Calculated maximum zone-centre phonon frequency without LO shift and mean nearest-neighbour distance of crystals of space group P6/mmm

For this part of the work we calculated the maximum zone-centre phonon frequency without LO shift and mean nearest-neighbour distance of 12 crystals of space group P6/mmm, using SevenNet-0 as implemented in SevenNet, and the results are collected in the table below.

```
crystal,"max. phonon at Γ, no LO shift (cm⁻¹)",mean nearest-neighbour distance (Å)
Li3P,475,2.4929
YPt6B2,582,2.2665
Li3N,789,2.0260
Mn3ZnGe2,301,2.4775
NaPt3C,483,2.3102
Li3As,451,2.5373
TaCo6Ge6,296,2.4550
SrPt6B2,541,2.2694
SrZrRu6Si4,461,2.5434
SrHfRu6Si4,471,2.5377
NbFe6Si6,410,2.3963
SrLaCu10,258,2.6092
```

Looking across the table, the mean nearest-neighbour distance and the maximum zone-centre phonon frequency without LO shift mostly move in opposite directions, so that a larger mean nearest-neighbour distance usually comes with a lower maximum zone-centre phonon frequency without LO shift. The comparison between SrZrRu6Si4 and TaCo6Ge6 runs the other way. Although the mean nearest-neighbour distance of SrZrRu6Si4 is larger, at 2.5434 Å against 2.4550 Å, its maximum zone-centre phonon frequency without LO shift is higher, at 461 cm⁻¹ against 296 cm⁻¹. The 3 crystals that contain lithium have a mean maximum zone-centre phonon frequency without LO shift of 572 cm⁻¹, against 423 cm⁻¹ for the remaining ones.